## Results for sheets that contain tellurium: band gap, electron affinity and ionisation energy

Here we summarize HSE06@PBE calculations in GPAW 26.7.0 of the band gap, electron affinity and ionisation energy for 8 sheets that contain tellurium. We took the structures as relaxed with PBE and did not relax them again.

```
crystal	band gap (eV)	electron affinity (eV)	ionisation energy (eV)
Ge4TeSe2S	1.5	3.1	4.6
Ge4TeSe3	1.4	3.2	4.7
PbSb2Te4	1.2	4.2	5.4
GeBiSbTe3Se	1.1	4.2	5.3
Ge2SnSb6Te12	1.0	4.0	5.1
SnTe	1.0	3.3	4.3
GaSb3Te4Se2	0.9	4.2	5.1
SnSb2Te4	0.8	4.2	5.0
```

Crystals that contain antimony, 5 in this table, average 4.2 eV in electron affinity, while the others average 3.2 eV. As a rule, the ionisation energy is higher where the electron affinity is larger, with some exceptions. Compare SnSb2Te4 and Ge2SnSb6Te12. The electron affinity is larger for SnSb2Te4 (4.2 eV against 4.0 eV), but the ionisation energy of SnSb2Te4 is lower (5.0 eV against 5.1 eV), contrary to the trend.